## Calculated degree of spin polarisation near the Fermi level, maximum atomic spin moment and density of states near the Fermi level of crystals that contain nitrogen

Using GPAW 26.7.0, the degree of spin polarisation near the Fermi level, maximum atomic spin moment and density of states near the Fermi level were calculated at the PBEsol level for 11 crystals that contain nitrogen, and the values are summarised in the following table. The crystal structures used in these calculations had previously been relaxed with PBE.

| crystal | structure | degree of spin polarisation (%) | max. spin moment of an atom (μB) | DOS within 0.2 eV of the Fermi level (states/eV per atom) |
|---|---|---|---|---|
| Zr3VCN3 | Amm2 | 7 | 0.492 | 0.41 |
| VCdN2 | R-3m | 63 | 0.837 | 0.51 |
| Ta2Cr3CN4 | P3m1 | 16 | 0.344 | 0.53 |
| TaCrN2 | Imm2 | 17 | 0.206 | 0.58 |
| RbScCuN2 | P-4m2 | 17 | 0.160 | 0.61 |
| RbAlCuN2 | P-4m2 | 17 | 0.158 | 0.63 |
| RbScFeN2 | P-4m2 | 65 | 2.130 | 0.67 |
| NbCrN2 | P-6m2 | 41 | 0.540 | 0.67 |
| HfVN2 | P4/mmm | 45 | 1.095 | 0.74 |
| ZnCo3N | Pm-3m | 34 | 0.968 | 0.96 |
| Co4N | P-43m | 32 | 1.063 | 1.19 |

At 2.130 μB, the maximum atomic spin moment of RbScFeN2 is the largest in the set. The smallest value, 0.158 μB, belongs to RbAlCuN2. The maximum atomic spin moment and the degree of spin polarisation near the Fermi level broadly increase together across the table.

This tendency is not without exceptions. Zr3VCN3 has a larger maximum atomic spin moment than RbScCuN2 (0.492 μB against 0.160 μB), yet its degree of spin polarisation near the Fermi level is lower (7 % against 17 %). Another departure from the tendency concerns Ta2Cr3CN4 and RbAlCuN2, with maximum atomic spin moment values of 0.344 μB and 0.158 μB and degree of spin polarisation near the Fermi level values of 16 % and 17 %, respectively, so that the larger maximum atomic spin moment is here accompanied by the lower degree of spin polarisation near the Fermi level.